# Table of minimum direct gap and effective electron mass for crystals that contain oxygen

Below are minimum direct gap and effective electron mass of 7 crystals that contain oxygen. All values were calculated with vdW-DF-cx using SIESTA. All geometries come from a prior relaxation with r2SCAN.

```
crystal	structure	minimum direct gap (eV)	electron mass (mₑ)
LiCu7O4	C2/m	0.866	2.0
BaCaTi2O6	Fm-3m	1.815	0.5
ScAu2BiO4	P-3m1	1.937	0.5
SnSiO4	P2	2.740	0.6
Sr2HfTiO6	Amm2	2.878	1.8
BaCaZr2O6	Fm-3m	3.148	0.5
HfO2	P2_1/c	4.077	1.3
```

No clear relation between minimum direct gap and effective electron mass appears in this table.